Distance to the site's neighbours and change in volume per atom for a set of point defects in crystals that contain gold

What follows is a table of 9 point defects in crystals that contain gold with their distance to the site's neighbours and change in volume per atom, each value calculated with MACE-MPA-0 in MACE.

| crystal | crystal structure | defect | mean distance to neighbours (Å) | change in volume (%) |
|---|---|---|---|---|
| Au2O3 | Fdd2 | 16.7% N | 1.989 | 1.02 |
| BeAu | P2_13 | Ga-doped, cell of 32 atoms | 2.616 | −0.42 |
| ScAuSn | half-Heusler | Mn-doped, cell of 24 atoms | 2.773 | −0.85 |
| LuInAu2 | Heusler | 12.5% Al | 2.812 | −0.88 |
| Cu2AuSn | Amm2 | 12.5% Li | 2.829 | 0.22 |
| TiAu2 | I4/mmm | Ta-doped, cell of 27 atoms | 2.856 | 0.14 |
| MgAu2 | I4/mmm | 20% Zn | 2.859 | −1.41 |
| ZnAu | CsCl type | In-doped, cell of 32 atoms | 2.870 | 1.72 |
| La2AgAuSb4 | P-4m2 | Cu-doped, cell of 32 atoms | 3.163 | −0.71 |

In-doped ZnAu comes out with the largest change in volume per atom in the table (1.72 %), and MgAu2 with 20% Zn with the smallest change in volume per atom (−1.41 %). I looked for a link between the change in volume per atom and the distance to the site's neighbours, but within this table there is none that stands out.